We calculated density of states near the Fermi level and formation energy for 6 crystals of space group P-4m2. The method was r2SCAN, and the program was the unnamed code.

| crystal | DOS within 0.2 eV of the Fermi level (states/eV per atom) | formation energy (eV/atom) |
|---|---|---|
| Th2AsPTe2 | 0.25 | -1.3509 |
| Th2SbPTe2 | 0.30 | -1.2417 |
| Th2BiPTe2 | 0.38 | -1.1557 |
| Zr2AlSb3 | 0.34 | -0.6516 |
| Sc2Co3Ru3C2 | 0.50 | -0.2508 |
| TaPt2Mo5 | 1.01 | -0.1813 |

Of all entries, TaPt2Mo5 has the highest density of states near the Fermi level (1.01 states/eV per atom). Th2AsPTe2 has the lowest (0.25 states/eV per atom). Where the formation energy is higher, the density of states near the Fermi level is usually higher too. The tendency does not hold for Zr2AlSb3 and Th2BiPTe2. Zr2AlSb3 has a higher formation energy (-0.6516 eV/atom vs. -1.1557 eV/atom). Its density of states near the Fermi level is nonetheless lower (0.34 states/eV per atom vs. 0.38 states/eV per atom). The mean density of states near the Fermi level is 0.31 states/eV per atom among the 3 crystals that contain tellurium. It is 0.62 states/eV per atom among the others. The density of states near the Fermi level increases steadily along Th2AsPTe2 0.25 states/eV per atom, Th2SbPTe2 0.30 states/eV per atom, Th2BiPTe2 0.38 states/eV per atom. Only one element changes, going down its group.